## Results for elastic constant C33 and lattice parameter a of crystals of space group I-42m that contain tellurium

The table lists the elastic constant C33 and lattice parameter a of 15 crystals of space group I-42m that contain tellurium, as calculated with PBEsol in the unnamed code.

| crystal | C33 (GPa) | a (Å) |
|---|---|---|
| Tl2HgSiTe4 | 55.86 | 8.3261 |
| Ca2AlAgTe4 | 51.45 | 6.5193 |
| Li2HgPbTe4 | 28.81 | 6.4453 |
| CdAg2SnTe4 | 55.03 | 6.4069 |
| CdAg2GeTe4 | 56.98 | 6.3159 |
| Ag2HgSiTe4 | 58.83 | 6.2767 |
| CdAg2SiTe4 | 59.79 | 6.2597 |
| In2HgTe4 | 38.34 | 6.1801 |
| Zn2AlAgTe4 | 67.46 | 6.1664 |
| Zn2AlAuTe4 | 71.58 | 6.1381 |
| Cu2HgGeTe4 | 69.24 | 6.1327 |
| Cu2HgSiTe4 | 73.20 | 6.0948 |
| Zn2AlCuTe4 | 75.11 | 6.0300 |
| Ga4GeSb2Te | 80.44 | 6.0285 |
| AlCu2AgTe4 | 66.75 | 6.0212 |

The smallest lattice parameter a was calculated for AlCu2AgTe4 and the largest for Tl2HgSiTe4, with values of 6.0212 Å and 8.3261 Å respectively. Crystals with a larger lattice parameter a tend to have a lower elastic constant C33. Against the trend, a larger lattice parameter a is found for Tl2HgSiTe4 than for In2HgTe4 (8.3261 Å and 6.1801 Å), whereas the elastic constant C33 of Tl2HgSiTe4 is higher: 55.86 GPa, compared with 38.34 GPa. The lattice parameter a does not change in one direction along the series Zn2AlCuTe4 6.0300 Å, Zn2AlAgTe4 6.1664 Å, Zn2AlAuTe4 6.1381 Å, in which a single element is replaced by the next one down its group. The mean lattice parameter a is 6.7393 Å for the 4 crystals that contain silicon and 6.2168 Å for all others. For In2HgTe4 and Cu2HgGeTe4, the lattice parameters a of 6.1801 Å and 6.1327 Å are close, whereas the elastic constants C33, 38.34 GPa and 69.24 GPa, are not.